Calculated volume per atom and band gap for crystals that contain zinc

For 8 crystals that contain zinc, volume per atom and band gap were computed with vdW-DF-cx, using SIESTA, and are collected below.

\begin{tabular}{lrr}
\hline
crystal & volume per atom (Å³) & band gap (eV) \\
\hline
ZnFeO2 (P-6m2) & 11.4 & 0.00 \\
MnZnO2 (P-6m2) & 12.0 & 0.00 \\
ZnCu (R-3m) & 12.5 & 0.00 \\
V3Zn (Pmm2) & 13.2 & 0.00 \\
Na2ZnO2 (P2\_1/c) & 13.4 & 1.60 \\
ZnPd (R-3m) & 14.1 & 0.00 \\
Zn2In2S5 (R3m) & 22.3 & 0.23 \\
ZnTe (zinc blende) & 29.2 & 1.23 \\
\hline
\end{tabular}

Sorting by band gap roughly sorts by volume per atom as well, with a larger band gap usually meaning a larger volume per atom. Not every pair follows the tendency. The band gap of Na2ZnO2 is larger than that of Zn2In2S5 (1.60 eV versus 0.23 eV), while its volume per atom of 13.4 Å³ is smaller than the 22.3 Å³ of Zn2In2S5. At the top of the range sits ZnTe, with a volume per atom of 29.2 Å³. ZnFeO2 is at the bottom with 11.4 Å³.